This table summarises the density, mean nearest-neighbour distance, maximum zone-centre phonon frequency without LO shift and minimum optical phonon frequency of 12 crystals that contain oxygen. The values are not measured but were calculated with rigid-ion Morse in LAMMPS 22 Jul 2025.

\begin{tabular}{lrrrr}
\hline
crystal & density (g/cm³) & mean nearest-neighbour distance (Å) & max. phonon at Γ, no LO shift (cm⁻¹) & min. optical phonon at Γ (cm⁻¹) \\
\hline
Si3SnO8 (C2) & 3.100 & 1.6211 & 1057.1 & 87 \\
Al2SiGeO7 (Cm) & 3.912 & 1.6789 & 1054.2 & -74 \\
Zr2SiSnO8 (Cmm2) & 5.544 & 1.9476 & 970.4 & 165 \\
TiSiO4 (P-42\_1m) & 4.127 & 1.8560 & 961.5 & 159 \\
GeO2 (Pbcn) & 6.194 & 1.8482 & 938.3 & 196 \\
Mg4SiGeSn2O12 (R3) & 5.100 & 1.9194 & 857.0 & 132 \\
CrFeO3 (R-3) & 5.353 & 1.9222 & 850.6 & 222 \\
Ba3ZrSn2O9 (P-3m1) & 6.859 & 2.2370 & 844.5 & 106 \\
MnSnO3 (R-3) & 6.053 & 2.0429 & 733.9 & 152 \\
Co2Ni3O5 (R-3m) & 6.657 & 2.1037 & 706.2 & 99 \\
MgZn4O5 (R3m) & 5.173 & 1.9643 & 697.4 & 55 \\
MgCo3O4 (C2/m) & 5.767 & 2.1198 & 680.7 & 147 \\
\hline
\end{tabular}

Ba3ZrSn2O9 stands at the upper end of the range, with a density of 6.859 g/cm³, and Si3SnO8 at the lower end, with 3.100 g/cm³. The table shows a broad tendency for the density to follow the mean nearest-neighbour distance: where the mean nearest-neighbour distance is larger, the density is usually higher too. MgZn4O5 departs from this trend. Its mean nearest-neighbour distance is larger than that of GeO2 (1.9643 Å against 1.8482 Å), yet its density is lower (5.173 g/cm³ against 6.194 g/cm³). In the phonon frequencies tabulated here, a negative entry denotes an imaginary frequency, which indicates that the structure is not stable in this form.